# A comparison of shear modulus and lattice parameter a in crystals of the Cu3Au type

Calculations with MACE-MPA-0 in MACE provided the shear modulus and lattice parameter a of 10 crystals of the Cu3Au type, which are presented in the following table.

| crystal | shear modulus (GPa) | a (Å) |
|---|---|---|
| GaNi3 | 72.8 | 3.58 |
| AlPd3 | 55.7 | 3.92 |
| NbCd3 | 53.2 | 4.28 |
| AlFe3 | 43.4 | 3.62 |
| TaAg3 | 33.1 | 4.17 |
| YIn3 | 31.9 | 4.65 |
| LaIn3 | 30.7 | 4.79 |
| ScIn3 | 25.3 | 4.54 |
| VAg3 | 22.0 | 4.13 |
| YSn3 | 18.1 | 4.72 |

On the whole, a higher shear modulus is accompanied by a smaller lattice parameter a. YIn3 and VAg3 go against this tendency. YIn3 has the higher shear modulus of the two (31.9 GPa against 22.0 GPa). Yet its lattice parameter a is larger: 4.65 Å against 4.13 Å. Moving down the group for the element that varies gives ScIn3 25.3 GPa, YIn3 31.9 GPa, LaIn3 30.7 GPa, a sequence in which the shear modulus follows no single direction. GaNi3 shows the highest shear modulus in the set, 72.8 GPa, while the lowest shear modulus, 18.1 GPa, is found for YSn3.